Calculated change in volume per atom, distance to the site's neighbours and density of states near the Fermi level of hafnium-doped crystals that contain tungsten

For 12 hafnium-doped crystals that contain tungsten, the change in volume per atom, distance to the site's neighbours and density of states near the Fermi level were calculated with PBEsol using the unnamed code, and the results are collected in the following table.

| crystal | crystal structure | defect | change in volume (%) | mean distance to neighbours (Å) | DOS within 0.4 eV of the Fermi level (states/eV per atom) |
|---|---|---|---|---|---|
| Ti3W3C5 | Cm | Hf-doped, cell of 33 atoms | 1.313 | 2.19 | 0.355 |
| WMoN2 | P-3m1 | Hf-doped, cell of 36 atoms | 0.923 | 2.19 | 0.430 |
| NbWCN | Pmm2 | Hf-doped, −4.5% biaxial strain in the (010) plane, cell of 32 atoms | 0.891 | 2.20 | 0.201 |
| TaWN2 | Pmm2 | Hf-doped, cell of 32 atoms | 0.468 | 2.23 | 0.363 |
| TaW2Si6 | C2/m | Hf-doped, cell of 45 atoms | 0.616 | 2.68 | 0.227 |
| WMo2 | CdI2 type | Hf-doped, cell of 27 atoms | 0.899 | 2.77 | 0.535 |
| W4Mo | Fmmm | Hf-doped, cell of 35 atoms | 0.648 | 2.77 | 0.487 |
| Ta2RuW | P4/mmm | Hf-doped, cell of 32 atoms | 0.423 | 2.78 | 0.527 |
| TiW | Cmmm | Hf-doped, cell of 32 atoms | 0.853 | 2.78 | 1.231 |
| Ta2NbWMo2 | Cmm2 | Hf-doped, cell of 24 atoms | 0.602 | 2.80 | 0.737 |
| Ta5W4Mo | P4/mmm | Hf-doped, cell of 40 atoms | 0.362 | 2.80 | 0.776 |
| W | Pm-3n | Hf-doped, cell of 32 atoms | 0.784 | 2.86 | 0.474 |

The crystals Hf-doped W4Mo and Hf-doped TiW have nearly the same distance to the site's neighbours (2.77 Å and 2.78 Å), but clearly different values of density of states near the Fermi level (0.487 states/eV per atom and 1.231 states/eV per atom). The distance to the site's neighbours and the density of states near the Fermi level tend to rise together: most crystals with a larger distance to the site's neighbours also have a higher density of states near the Fermi level. Not every pair follows this rule. With 2.86 Å against 2.78 Å, Hf-doped W has a larger distance to the site's neighbours than Hf-doped TiW, but its density of states near the Fermi level is lower: 0.474 states/eV per atom compared with 1.231 states/eV per atom. The same kind of departure appears when Hf-doped TaW2Si6 is compared with Hf-doped WMoN2. At 2.68 Å, the distance to the site's neighbours of Hf-doped TaW2Si6 is larger than that of Hf-doped WMoN2, which is 2.19 Å, but the density of states near the Fermi level of Hf-doped TaW2Si6, at 0.227 states/eV per atom, is lower than the value of 0.430 states/eV per atom for Hf-doped WMoN2. The 3 crystals that contain nitrogen have a mean distance to the site's neighbours of 2.21 Å, compared with 2.71 Å for the others.